Values of substitution energy, distance to the site's neighbours and change in volume per atom were calculated for 12 indium-doped crystals that contain germanium using r2SCAN in VASP and are tabulated here.

```
crystal     crystal structure                      defect  substitution energy (eV)  mean distance to neighbours (Å)  change in volume (%)
TiGeO4                   Cmmm  In-doped, cell of 24 atoms                      2.23                           2.1138                   4.6
Si3Ge3N8                   R3  In-doped, cell of 28 atoms                      2.58                           2.0639                   3.6
Zn3Si2GeN6               P31m  In-doped, cell of 36 atoms                      2.45                           2.1431                   2.7
SiGeSn2O8                Cmmm  In-doped, cell of 48 atoms                      1.81                           2.1264                   2.3
SiGe                    I-4m2  In-doped, cell of 30 atoms                      0.97                           2.5664                   2.0
Si2GeSn                  Pmm2  In-doped, cell of 24 atoms                      0.57                           2.7345                   2.0
SiGeSn                   P3m1  In-doped, cell of 24 atoms                      0.59                           2.6898                   1.6
SiGe2C3                    Cm  In-doped, cell of 36 atoms                      1.33                           2.2124                   1.6
Si3Ge2                   R-3m  In-doped, cell of 30 atoms                      0.91                           2.5488                   1.5
Ge3Sn                  P6_3mc  In-doped, cell of 32 atoms                      0.14                           2.6402                   1.1
GeSnN2                   Ima2  In-doped, cell of 32 atoms                      0.40                           2.3076                  −0.4
Si3Ge3SnC                Pmm2  In-doped, cell of 32 atoms                     −0.19                           2.6221                  −1.3
```

The substitution energy mostly decreases as the distance to the site's neighbours increases, with some exceptions. The tendency does not hold for In-doped Si2GeSn and In-doped Si3Ge3SnC. Although In-doped Si2GeSn has a larger distance to the site's neighbours (2.7345 Å against 2.6221 Å), its substitution energy is higher (0.57 eV against −0.19 eV). The largest and smallest values of distance to the site's neighbours are found for In-doped Si2GeSn (2.7345 Å) and In-doped Si3Ge3N8 (2.0639 Å) respectively. All defects are neutral. Their energies refer to atoms exchanged with the pure elements.